# Table of effective electron mass and minimum direct gap for crystals that contain aluminium

We calculate the effective electron mass and minimum direct gap of 17 crystals that contain aluminium with revTPSS, using VASP 6.6.1, and collect the results in the table below. Before these calculations, another method, PBEsol, relaxed the structures. You do not need a calculation for the mean atomic mass, since the formula already gives it.

```json
[
  {"crystal": "AlIn2Sb3", "structure": "Imm2", "electron mass (mₑ)": 0.033, "minimum direct gap (eV)": 0.5, "mean atomic mass (u)": 103.7},
  {"crystal": "AlInTeC", "structure": "R3m", "electron mass (mₑ)": 0.074, "minimum direct gap (eV)": 0.5, "mean atomic mass (u)": 70.4},
  {"crystal": "AlIn2P3", "structure": "Imm2", "electron mass (mₑ)": 0.119, "minimum direct gap (eV)": 1.5, "mean atomic mass (u)": 58.3},
  {"crystal": "InAlN2", "structure": "P-4m2", "electron mass (mₑ)": 0.143, "minimum direct gap (eV)": 1.0, "mean atomic mass (u)": 42.5},
  {"crystal": "YAlGa2N4", "structure": "Pm", "electron mass (mₑ)": 0.173, "minimum direct gap (eV)": 1.8, "mean atomic mass (u)": 38.9},
  {"crystal": "YAlGa2N4", "structure": "P-42m", "electron mass (mₑ)": 0.195, "minimum direct gap (eV)": 2.1, "mean atomic mass (u)": 38.9},
  {"crystal": "AlGaIn2O6", "structure": "Cm", "electron mass (mₑ)": 0.220, "minimum direct gap (eV)": 1.9, "mean atomic mass (u)": 42.2},
  {"crystal": "ScAl2GaN4", "structure": "Pm", "electron mass (mₑ)": 0.267, "minimum direct gap (eV)": 3.2, "mean atomic mass (u)": 28.1},
  {"crystal": "ScAl2InN4", "structure": "I-4", "electron mass (mₑ)": 0.295, "minimum direct gap (eV)": 2.8, "mean atomic mass (u)": 33.7},
  {"crystal": "Al2AsP", "structure": "R3m", "electron mass (mₑ)": 0.309, "minimum direct gap (eV)": 2.2, "mean atomic mass (u)": 40.0},
  {"crystal": "Al3Ga2AsP4", "structure": "R3m", "electron mass (mₑ)": 0.327, "minimum direct gap (eV)": 1.8, "mean atomic mass (u)": 41.9},
  {"crystal": "Lu2AlGaO6", "structure": "C2/m", "electron mass (mₑ)": 0.360, "minimum direct gap (eV)": 3.9, "mean atomic mass (u)": 54.3},
  {"crystal": "ScZnAlO4", "structure": "R3m", "electron mass (mₑ)": 0.384, "minimum direct gap (eV)": 3.2, "mean atomic mass (u)": 28.8},
  {"crystal": "AlBN2", "structure": "P-4m2", "electron mass (mₑ)": 0.411, "minimum direct gap (eV)": 3.0, "mean atomic mass (u)": 16.5},
  {"crystal": "AlGaCu2O4", "structure": "P-3m1", "electron mass (mₑ)": 0.537, "minimum direct gap (eV)": 2.2, "mean atomic mass (u)": 36.0},
  {"crystal": "SrHfAl2O6", "structure": "P4/mmm", "electron mass (mₑ)": 0.540, "minimum direct gap (eV)": 2.8, "mean atomic mass (u)": 41.6},
  {"crystal": "LaYAl2O6", "structure": "I-42m", "electron mass (mₑ)": 0.605, "minimum direct gap (eV)": 3.7, "mean atomic mass (u)": 37.8}
]
```

The effective electron mass is largest for LaYAl2O6, at 0.605 mₑ, and smallest for AlIn2Sb3, at 0.033 mₑ. In general, a larger effective electron mass goes with a larger minimum direct gap in this table. The tendency breaks for AlGaCu2O4 and ScAl2GaN4. With 0.537 mₑ against 0.267 mₑ, the effective electron mass of AlGaCu2O4 is larger, yet its minimum direct gap (2.2 eV) is smaller than that of ScAl2GaN4 (3.2 eV). The 6 crystals that contain oxygen have a mean effective electron mass of 0.441 mₑ. The others average 0.213 mₑ.